## Lattice parameter a and band gap for a set of crystals of space group P31m

Calculations with PBE+D4 in CP2K 2026.2 give the lattice parameter a and band gap of the 7 crystals of space group P31m listed here.

| crystal | a (Å) | band gap (eV) |
|---|---|---|
| Li3Al2GaO6 | 5.3338 | 1.392 |
| Li3AlGa2O6 | 5.3891 | 1.039 |
| AlGa2In3P6 | 6.9251 | 0.953 |
| AlGa2In3N6 | 5.8103 | 0.530 |
| AlGa2In3As6 | 7.2001 | 0.000 |
| AlGa2In3Sb6 | 7.7497 | 0.000 |
| AlGa3In2Sb6 | 7.6704 | 0.000 |

Of the crystals in the table, AlGa2In3Sb6 has the largest lattice parameter a at 7.7497 Å, and Li3Al2GaO6 has the smallest, at 5.3338 Å. The band gap and the lattice parameter a broadly move in opposite directions: where the band gap is larger, the lattice parameter a is mostly smaller. One counterexample is AlGa2In3P6, whose band gap of 0.953 eV is larger than that of AlGa2In3N6 (0.530 eV), although its lattice parameter a, 6.9251 Å, is larger than the 5.8103 Å of AlGa2In3N6.